PBE calculations in the unnamed plane-wave code give the mean nearest-neighbour distance, effective electron mass and band gap of the 9 single layers listed here.

```
crystal	mean nearest-neighbour distance (Å)	electron mass (mₑ)	band gap (eV)
GaInTe2	2.72	0.127	1.21
HfSe2	2.69	0.332	0.64
GaInSe2	2.59	0.161	1.38
GaInS2	2.46	0.219	1.75
Ba5SnO6	2.41	1.064	0.62
PbF4	2.07	1.059	2.59
Ge5SnO6	2.01	0.893	2.74
Ta2MoO8	1.82	1.176	1.89
TaVMoO8	1.77	1.194	1.47
```

At 1.194 mₑ, the effective electron mass of TaVMoO8 is the largest in the table. At 0.127 mₑ, that of GaInTe2 is the smallest. The effective electron mass mostly falls as the mean nearest-neighbour distance rises: a larger mean nearest-neighbour distance tends to mean a smaller effective electron mass. One exception is Ba5SnO6. Its mean nearest-neighbour distance is larger than that of Ge5SnO6, 2.41 Å against 2.01 Å, but its effective electron mass is larger, 1.064 mₑ against 0.893 mₑ. Averaged over the 3 crystals that contain indium, the effective electron mass is 0.169 mₑ, against 0.953 mₑ for the others.